## Results for germanium vacancies: defect formation energy, outward shift of the neighbours and maximum shift of a host atom

Using VASP 6.6.1 at the PBEsol level, we calculated the defect formation energy, outward shift of the neighbours and maximum shift of a host atom of 16 germanium vacancies. The table summarizes the results.

| crystal | crystal structure | defect | defect formation energy (eV) | mean outward shift of neighbours (Å) | max. shift of a host atom (Å) |
|---|---|---|---|---|---|
| GeTe | rock salt | Ge vacancy, cell of 31 atoms | 0.59 | 0.01 | 0.04 |
| Zr2SiGeS2 | P-4m2 | Ge vacancy, cell of 23 atoms | 2.14 | −0.03 | 0.08 |
| SiGeO4 | I4_1md | Ge vacancy, cell of 47 atoms | 11.45 | 0.06 | 0.13 |
| Si3Ge3N8 | Pm | Ge vacancy (site 2 of 3), cell of 27 atoms | 9.43 | 0.08 | 0.14 |
| ZrHfGe2O8 | P422 | Ge vacancy, cell of 23 atoms | 11.35 | 0.11 | 0.16 |
| GeC | R3m | Ge vacancy (site 4 of 5), cell of 29 atoms | 7.08 | 0.17 | 0.18 |
| Si2GeN4 | Pm | Ge vacancy (site 1 of 2), cell of 27 atoms | 9.10 | 0.00 | 0.21 |
| WSiGe | I4mm | Ge vacancy, cell of 26 atoms | 2.12 | −0.04 | 0.22 |
| MnAlGe | P4/nmm | Ge vacancy, cell of 23 atoms | 2.34 | −0.09 | 0.22 |
| Ge3N4 | P31c | Ge vacancy (site 1 of 2), cell of 27 atoms | 9.82 | 0.03 | 0.32 |
| ZnGeAs2 | I-42d | Ge vacancy, cell of 31 atoms | 2.89 | −0.33 | 0.33 |
| SiGe3 | P3m1 | Ge vacancy (site 5 of 6), cell of 31 atoms | 2.13 | −0.34 | 0.37 |
| SiGeSnN4 | Pm | Ge vacancy (site 1 of 2), cell of 27 atoms | 9.12 | 0.16 | 0.40 |
| SiGeSn2 | P-4m2 | Ge vacancy, +0.5% biaxial strain in the (001) plane, cell of 31 atoms | 1.84 | −0.36 | 0.45 |
| Si5Ge2 | R3m | Ge vacancy (site 4 of 4), cell of 41 atoms | 3.19 | −0.39 | 0.69 |
| ZrGeO4 | Cmmm | Ge vacancy, cell of 23 atoms | 10.35 | 0.30 | 0.71 |

At the extremes of outward shift of the neighbours lie the Ge vacancy in ZrGeO4, with 0.30 Å, and the Ge vacancy in Si5Ge2, with −0.39 Å. In most cases, the defect formation energy is higher where the outward shift of the neighbours is larger. The Ge vacancy in GeTe departs from this trend: its outward shift of the neighbours of 0.01 Å exceeds the −0.39 Å of the Ge vacancy in Si5Ge2, yet its defect formation energy of 0.59 eV is lower than the 3.19 eV of the Ge vacancy in Si5Ge2. The mean outward shift of the neighbours is 0.16 Å among the 3 crystals that contain oxygen and −0.09 Å among the others. Defect energies are referenced to the pure elements as reservoirs for exchanged atoms, and all defects are neutral.